## Minimum optical phonon frequency, effective hole mass and effective electron mass of crystals of space group R3m

Each of the 15 crystals of space group R3m in the table was calculated with r2SCAN in VASP, and the table gives the resulting minimum optical phonon frequency, effective hole mass and effective electron mass.

```
crystal,min. optical phonon at Γ (cm⁻¹),hole mass (mₑ),electron mass (mₑ)
InCdAsS,42.5,0.1,0.06
InAlSb2,42.3,0.1,0.06
MnCdSe2,43.1,0.3,0.09
Ga2AsP,75.9,0.2,0.13
MgCdTe2,34.8,0.3,0.14
MgCd3Se2S2,28.8,0.4,0.15
ScInN2,110.2,0.9,0.22
GaAlN2,186.5,0.5,0.24
GaBSbAs,76.5,0.2,0.30
GeSiC2,175.7,0.4,0.31
GaBAsP,107.6,0.2,0.31
Al4GaAsP4,60.0,0.3,0.33
AlInP2,83.8,0.3,0.36
Al2O3,235.3,0.8,0.38
TiSiC2,178.4,1.4,0.72
```

The highest minimum optical phonon frequency in the table belongs to Al2O3 (235.3 cm⁻¹), the lowest to MgCd3Se2S2 (28.8 cm⁻¹). There is a general tendency for a higher minimum optical phonon frequency to go with a larger effective electron mass. A departure from this pattern is seen for ScInN2 and Al4GaAsP4. Their minimum optical phonon frequencies are 110.2 cm⁻¹ and 60.0 cm⁻¹, so ScInN2 has the higher minimum optical phonon frequency, but the effective electron masses are 0.22 mₑ and 0.33 mₑ, so the effective electron mass of ScInN2 is smaller. Here, too, the tendency does not hold. For GaAlN2, the minimum optical phonon frequency is higher than for AlInP2 (186.5 cm⁻¹ and 83.8 cm⁻¹), whereas the effective electron mass is smaller (0.24 mₑ and 0.36 mₑ). With minimum optical phonon frequencies of 175.7 cm⁻¹ and 178.4 cm⁻¹, GeSiC2 and TiSiC2 are almost alike in this respect, but the effective electron mass is 0.31 mₑ for GeSiC2 and 0.72 mₑ for TiSiC2. Separating the table into crystals that contain cadmium and those that do not gives mean minimum optical phonon frequencies of 37.3 cm⁻¹ for the 4 in the first group and 121.1 cm⁻¹ for the rest.